### Films that contain sulfur: mean nearest-neighbour distance and surface energy

The table below collects the mean nearest-neighbour distance and surface energy of 13 films that contain sulfur, all of them calculated with PET-MAD-S 1.6 in UPET.

\begin{tabular}{lrrrr}
\hline
crystal & crystal structure & film & mean nearest-neighbour distance (Å) & surface energy (J/m²) \\
\hline
SnPb2TeS2(11-20) & P3m1 & 4.3 Å & 2.7109 & 0.174 \\
SnPbSeS(11-20) & R3m & 8.4 Å & 2.7047 & 0.182 \\
GeSnTeS(010) & Cm & 4.2 Å & 2.5093 & 0.241 \\
Zn2TeS(11-20) & R3m & 6.1 Å & 2.3636 & 0.355 \\
Zn5Se2S3(11-20) & R3m & 3.8 Å & 2.2835 & 0.389 \\
TiS2(001) & Fd-3m & 7.4 Å & 2.3404 & 0.485 \\
Cu2SnS3(010) & Cc & 11.4 Å & 2.2929 & 0.505 \\
Ba2ZrS4(100) & I4/mmm & 12.3 Å & 2.6767 & 0.528 \\
Li3PS4(100) & I-42m & 8.3 Å & 2.1538 & 0.552 \\
ReTeS(001) & F-43m & 15.3 Å & 2.4584 & 0.594 \\
KYS2(11-20) & R-3m & 4.1 Å & 2.7348 & 0.610 \\
SnS2(110) & I-42d & 9.7 Å & 2.3556 & 0.612 \\
ZrSiS(100) & P4/nmm & 8.8 Å & 2.5591 & 1.792 \\
\hline
\end{tabular}

The surface energy and the mean nearest-neighbour distance of these crystals do not appear to be related in any clear way. The surface energies range from 0.174 J/m² for SnPb2TeS2(11-20) up to 1.792 J/m² for ZrSiS(100).